The following table collects the calculated mean nearest-neighbour distance, formation energy and density of 12 crystals that contain vanadium. The calculations were carried out in VASP at the SCAN level.

| crystal | structure | mean nearest-neighbour distance (Å) | formation energy (eV/atom) | density (g/cm³) |
|---|---|---|---|---|
| TaVN2 | Pmm2 | 2.135 | -1.283 | 11.164 |
| VWN2 | Pmm2 | 2.111 | -0.814 | 11.706 |
| NbVC | P3m1 | 2.087 | -0.525 | 6.946 |
| Ta2Nb3VN6 | P3 | 2.062 | -1.299 | 9.739 |
| TaV2N3 | R32 | 2.097 | -1.327 | 9.668 |
| Ti3VN4 | Pm-3m | 2.113 | -1.817 | 5.512 |
| HfVWC2 | R3m | 2.122 | -0.463 | 12.281 |
| ScV2N2Cl | P-6m2 | 2.071 | -1.219 | 4.749 |
| V2MoO8 | Cmm2 | 1.731 | -2.319 | 3.823 |
| NbVO4 | P-4m2 | 1.972 | -2.790 | 5.774 |
| VIr3 | Cu3Au type | 2.658 | -0.651 | 19.613 |
| V2Co | antifluorite | 2.377 | 0.378 | 6.453 |

Crystals with a higher formation energy tend to have a larger mean nearest-neighbour distance as well. A counterexample is provided by NbVC and TaVN2. The formation energy is -0.525 eV/atom for NbVC and -1.283 eV/atom for TaVN2, so that of NbVC is higher. The mean nearest-neighbour distance is 2.087 Å for NbVC and 2.135 Å for TaVN2, so that of NbVC is smaller. Another case of this kind concerns ScV2N2Cl and Ti3VN4. Although the formation energy of ScV2N2Cl (-1.219 eV/atom) is higher than that of Ti3VN4 (-1.817 eV/atom), the mean nearest-neighbour distance of ScV2N2Cl, 2.071 Å, is smaller than the 2.113 Å found for Ti3VN4. The mean nearest-neighbour distance ranges from 1.731 Å for V2MoO8 to 2.658 Å for VIr3.